Table of crystals that contain rhodium with their computed density of states near the Fermi level and net spin moment per atom

Each row is one of 8 crystals that contain rhodium, and the columns give the density of states near the Fermi level and net spin moment per atom. The numbers are calculated, using WC as implemented in FLEUR MaX-R8.1. The crystal structures were relaxed beforehand with PBE, and these calculations start from those structures.

```
crystal	structure	DOS within 0.2 eV of the Fermi level (states/eV per atom)	net moment per atom (μB)
Al2CoRh	P4/mmm	0.352	0.05
MnRh2Sn	Heusler	0.502	1.18
TiAl2Rh	I4/mmm	0.875	0.32
Fe2NiRh	P4/mmm	1.020	1.88
CoRh	WC type	1.186	1.20
Co3Rh	Cmmm	1.333	1.41
Zn2RhRu	Heusler	1.359	0.21
CuRh2	I4/mcm	1.529	0.52
```

- If you look for a relation between the density of states near the Fermi level and the net spin moment per atom here, you won't find a clear one.
- For Co3Rh and Zn2RhRu the density of states near the Fermi level is almost equal, 1.333 states/eV per atom versus 1.359 states/eV per atom. The net spin moment per atom is not: 1.41 μB versus 0.21 μB.
- The density of states near the Fermi level spans from 0.352 states/eV per atom for Al2CoRh up to 1.529 states/eV per atom for CuRh2.